## Crystals that contain phosphorus: density and effective electron mass

Here are the calculated density and effective electron mass of 16 crystals that contain phosphorus. Method: PBE, run in the unnamed code.

| crystal | density (g/cm³) | electron mass (mₑ) |
|---|---|---|
| Ga6P5N (P31m) | 4.3 | 0.106 |
| Al6AsP5 (P31m) | 2.5 | 0.326 |
| YPS4 (I-4) | 2.8 | 2.305 |
| Zn2Ge2AsP3 (C2) | 4.3 | 0.070 |
| NaSnP (P6_3mc) | 3.6 | 0.280 |
| GaPO4 (P3_121) | 3.4 | 0.517 |
| AlGaIn3P5 (Pm) | 4.1 | 0.086 |
| AlIn3As2P2 (Amm2) | 4.6 | 0.038 |
| AsPO4 (Cmcm) | 3.7 | 0.584 |
| AlGa2As2P (P3m1) | 4.2 | 0.059 |
| K2MnPI (Ima2) | 2.8 | 1.180 |
| BeSnP2 (I-42d) | 3.9 | 0.328 |
| Al5As2P3 (R3m) | 2.9 | 0.335 |
| Na3PO4 (I-42m) | 2.4 | 0.501 |
| BeCdSn2P4 (I-4) | 4.4 | 0.098 |
| Al4SbAsP2 (Amm2) | 3.2 | 0.287 |

In density, Na3PO4 sits at the bottom with 2.4 g/cm³. AlIn3As2P2 sits at the top with 4.6 g/cm³. A larger effective electron mass tends to go with a lower density. Not all crystals follow this. AsPO4 has a larger effective electron mass than Al6AsP5, 0.584 mₑ against 0.326 mₑ. Its density, 3.7 g/cm³, is still higher than the 2.5 g/cm³ of Al6AsP5. The effective electron mass of Al6AsP5 is 0.326 mₑ, close to the 0.328 mₑ of BeSnP2. Yet the density is 2.5 g/cm³ for Al6AsP5 and 3.9 g/cm³ for BeSnP2. The densities here are likely slightly too low. PBE usually gives volumes slightly larger than measured.